Calculated values of elastic constant C13, Debye temperature and bulk modulus are given below for 9 crystals that contain zirconium. All were obtained with MACE-MPA-0 using MACE.

| crystal | C13 (GPa) | elastic Debye temperature (K) | bulk modulus (GPa) |
|---|---|---|---|
| ZrHfTi2N4 (P4mm) | 142.86 | 606.2 | 260 |
| ZrNi6Si6 (P6/mmm) | 88.34 | 588.6 | 182 |
| Sr2ZrNbO6 (P4/mmm) | 81.96 | 523.5 | 159 |
| Zr3Hf2O10 (I4/mmm) | 87.90 | 507.3 | 237 |
| Zr3Al2MoN2 (P3m1) | 104.60 | 455.1 | 137 |
| ZrTa2N3 (I4/mmm) | 233.27 | 448.9 | 342 |
| SrZrSeO2 (P4/mmm) | 34.61 | 395.2 | 99 |
| ZrRu2Mo (P4/mmm) | 161.89 | 325.5 | 196 |
| ZrHgS3 (R-3c) | 54.82 | 248.8 | 73 |

The elastic constant C13 is mostly higher where the bulk modulus is higher. Against this trend, the elastic constant C13 of Zr3Hf2O10 (87.90 GPa) is lower than that of Zr3Al2MoN2 (104.60 GPa), even though the bulk modulus of Zr3Hf2O10 (237 GPa) is higher than that of Zr3Al2MoN2 (137 GPa).